### Crystals of space group P-3m1, mean nearest-neighbour distance, longitudinal speed of sound and Poisson's ratio

This table holds calculated mean nearest-neighbour distance, longitudinal speed of sound and Poisson's ratio for 11 crystals of space group P-3m1. The method was PET-MAD-S 1.6, and the program was UPET.

| crystal | mean nearest-neighbour distance (Å) | longitudinal speed of sound (km/s) | Poisson's ratio |
|---|---|---|---|
| HfTiVN3 | 2.13 | 7.082 | 0.2672 |
| NaLiNb2O4 | 2.16 | 6.787 | 0.2188 |
| K3Mg2CdF9 | 2.17 | 5.860 | 0.2802 |
| CsRbZrF6 | 2.24 | 3.278 | 0.2915 |
| Al5Cu | 2.69 | 5.894 | 0.3696 |
| Cs2TiWCl6 | 2.70 | 3.078 | 0.2470 |
| AgAuPd6Sn4 | 2.75 | 3.624 | 0.4066 |
| Ge3TeS2 | 2.78 | 4.620 | 0.2326 |
| CdPb2Se3 | 2.97 | 3.225 | 0.3319 |
| Ba2Ag2BiAs | 3.03 | 3.299 | 0.2373 |
| KAgI2 | 3.20 | 2.562 | 0.3507 |

Crystals with a larger mean nearest-neighbour distance mostly have a lower longitudinal speed of sound. An exception is Ge3TeS2. Its mean nearest-neighbour distance, 2.78 Å, is larger than that of CsRbZrF6, 2.24 Å, but its longitudinal speed of sound, 4.620 km/s, is higher than the 3.278 km/s of CsRbZrF6. Longitudinal speed of sound values of 3.299 km/s for Ba2Ag2BiAs and 3.078 km/s for Cs2TiWCl6 give another exception: the longitudinal speed of sound of Ba2Ag2BiAs is higher, although its mean nearest-neighbour distance is larger (3.03 Å against 2.70 Å). Al5Cu and Cs2TiWCl6 match in mean nearest-neighbour distance (2.69 Å against 2.70 Å) but not in longitudinal speed of sound (5.894 km/s against 3.078 km/s). Mean nearest-neighbour distance ranges from 2.13 Å for HfTiVN3 to 3.20 Å for KAgI2.